This table collects calculated maximum gap near the Fermi level and maximum atomic spin moment for 7 aluminium vacancies, obtained with PBE as implemented in VASP. Geometries come from an earlier relaxation with PBEsol.

| crystal | crystal structure | defect | max. gap near the Fermi level (eV) | max. spin moment of an atom (μB) |
|---|---|---|---|---|
| Ta3Al3N8 | Pm | Al vacancy (site 3 of 3), cell of 41 atoms | 0.961 | 0.48 |
| Al2GaN3 | Cmc2_1 | Al vacancy (site 1 of 2), cell of 47 atoms | 2.467 | 0.43 |
| ScAlB2N4 | Pm | Al vacancy, cell of 31 atoms | 1.594 | 0.25 |
| TaNbAl2O8 | Cm | Al vacancy (site 1 of 2), cell of 35 atoms | 3.308 | 0.44 |
| AlN | wurtzite | Al vacancy, cell of 35 atoms | 3.237 | 0.42 |
| AlF3 | Cmcm | Al vacancy (site 2 of 2), cell of 23 atoms | 6.630 | 0.45 |
| Al2O3 | R-3c | Al vacancy, cell of 39 atoms | 5.782 | 0.36 |

Among these crystals, the largest maximum atomic spin moment belongs to the Al vacancy in Ta3Al3N8, at 0.48 μB, and the smallest to the Al vacancy in ScAlB2N4, at 0.25 μB. Between maximum atomic spin moment and maximum gap near the Fermi level, the table shows no evident trend.